### Oxygen vacancies in crystals that contain oxygen: gap between filled and empty levels and maximum shift of a host atom

This entry lists 9 oxygen vacancies in crystals that contain oxygen together with their gap between filled and empty levels and maximum shift of a host atom, which I obtained from PBEsol calculations in VASP.

```
crystal    crystal structure                                                     defect  gap between filled and empty levels (eV)  max. shift of a host atom (Å)
HfSiGe2O8               Cmmm  O vacancy (next to 1 Ge, 1 Hf and 1 Si), cell of 23 atoms                                       2.6                          0.620
Mg3Zn2O5                C2/m        O vacancy (next to 5 Mg and 1 Zn), cell of 29 atoms                                       2.2                          0.466
MgZn2O3                 Pmm2                  O vacancy (site 2 of 4), cell of 23 atoms                                       1.5                          0.282
Mg5ZnO6                 Cmmm                  O vacancy (site 4 of 4), cell of 23 atoms                                       1.5                          0.262
PdO                 P4_2/mmc                                O vacancy, cell of 31 atoms                                       0.0                          0.180
Zr2HfTiO8                 Pm                  O vacancy (site 6 of 8), cell of 23 atoms                                       0.6                          0.122
ZrO2                P4_2/nmc                                O vacancy, cell of 23 atoms                                       1.0                          0.086
NaCoO2                  R-3m                                O vacancy, cell of 27 atoms                                       0.7                          0.057
Y2ScAlO6               P-6m2                 O vacancy (next to 3 Sc), cell of 29 atoms                                       0.7                          0.032
```

The O vacancy in HfSiGe2O8 has the largest maximum shift of a host atom in the table, 0.620 Å, and the O vacancy in Y2ScAlO6 the smallest, 0.032 Å. I see the maximum shift of a host atom and the gap between filled and empty levels rising together in most cases: a crystal with a larger maximum shift of a host atom usually has a larger gap between filled and empty levels. Compare the O vacancy in PdO with the O vacancy in NaCoO2: the first has the larger maximum shift of a host atom (0.180 Å against 0.057 Å) and still the smaller gap between filled and empty levels (0.0 eV against 0.7 eV).